**Overview of formation energy and net spin moment per atom in crystals of space group Amm2 that contain phosphorus**

For this table we calculated the formation energy and net spin moment per atom of 9 crystals of space group Amm2 that contain phosphorus, using PBE as implemented in VASP.

| crystal | formation energy (eV/atom) | net moment per atom (μB) |
|---|---|---|
| Ca4Mn5P5 | -0.56 | 0.815 |
| FeIrP | -0.35 | 0.685 |
| Mn2AsPO8 | -1.67 | 0.667 |
| Co5NiP3 | -0.51 | 0.247 |
| Ba2Co4AsP3 | -0.80 | 0.153 |
| Y4Co4CuP8 | -0.95 | 0.120 |
| Sr4Mn3P5 | -0.57 | 0.000 |
| Cr3Ru3AsP2 | -0.31 | 0.000 |
| Hf3Mn2Cu9P7 | -0.38 | 0.000 |

Knowing the net spin moment per atom of a crystal here tells you little about its formation energy.